Scope: 11 crystals of two elements. Quantities: Poisson's ratio, maximum zone-centre phonon frequency without LO shift, formation energy and longitudinal speed of sound. Method: SevenNet-0, run in SevenNet.

| crystal | structure | Poisson's ratio | max. phonon at Γ, no LO shift (cm⁻¹) | formation energy (eV/atom) | longitudinal speed of sound (km/s) |
|---|---|---|---|---|---|
| Ag5Au4 | I4/mmm | 0.443 | 120 | -0.049 | 3.0 |
| CoPt7 | Fm-3m | 0.402 | 140 | -0.025 | 3.9 |
| TaW6 | C2/m | 0.440 | 158 | -0.123 | 4.2 |
| Nb2Mo3 | I4/mmm | 0.424 | 206 | -0.182 | 5.4 |
| NiPd | Pmmn | 0.386 | 215 | 0.063 | 4.9 |
| BaF2 | fluorite | 0.315 | 233 | -3.880 | 4.5 |
| V5Au | Cmmm | 0.423 | 257 | -0.022 | 5.1 |
| CdF2 | fluorite | 0.397 | 274 | -2.157 | 4.3 |
| Co3Pd | P-6m2 | 0.349 | 301 | 0.062 | 5.2 |
| Pd2Si | Pnma | 0.427 | 343 | -0.684 | 4.7 |
| Al8Co3 | C2/m | 0.395 | 360 | -0.326 | 6.1 |

The extremes of maximum zone-centre phonon frequency without LO shift are 360 cm⁻¹ for Al8Co3 and 120 cm⁻¹ for Ag5Au4. The longitudinal speed of sound and the maximum zone-centre phonon frequency without LO shift tend to rise together. Where the longitudinal speed of sound is higher, the maximum zone-centre phonon frequency without LO shift is mostly higher. The tendency does not hold for Nb2Mo3 and CdF2. Although Nb2Mo3 has the higher longitudinal speed of sound, 5.4 km/s against 4.3 km/s, its maximum zone-centre phonon frequency without LO shift of 206 cm⁻¹ is lower than the 274 cm⁻¹ of CdF2.